Calculated formation energies for crystals that contain nitrogen

For 9 crystals that contain nitrogen, the formation energies were calculated with RPA@r2SCAN using VASP 6.6.1, and the results are given below. Before these calculations, the structures were relaxed with a different method, HSE06. The column for mean atomic mass follows from the formula of each crystal and does not depend on the calculations.

| crystal | formation energy (eV/atom) | mean atomic mass (u) |
|---|---|---|
| Sc3AlN4 (P-43m) | −1.582 | 27.2 |
| ScAl3N4 (Amm2) | −1.545 | 22.7 |
| Al4CN2O (I-42m) | −1.533 | 20.5 |
| ScB3N4 (Amm2) | −0.888 | 16.7 |
| BeCN2 (I-42d) | −0.446 | 12.3 |
| MgSiN2 (R-3m) | −0.285 | 20.1 |
| ZnCN2 (R-3m) | −0.011 | 26.4 |
| LiN3 (R-3m) | 0.009 | 12.2 |
| B4As3N (P-43m) | 0.033 | 35.3 |

The formation energy of B4As3N, 0.033 eV/atom, is the highest value in the table, and that of Sc3AlN4, −1.582 eV/atom, is the lowest. For these crystals, knowing the formation energy says little about the mean atomic mass. Grouping the crystals shows that the 3 which contain aluminium reach a mean formation energy of −1.553 eV/atom, against −0.265 eV/atom for the others.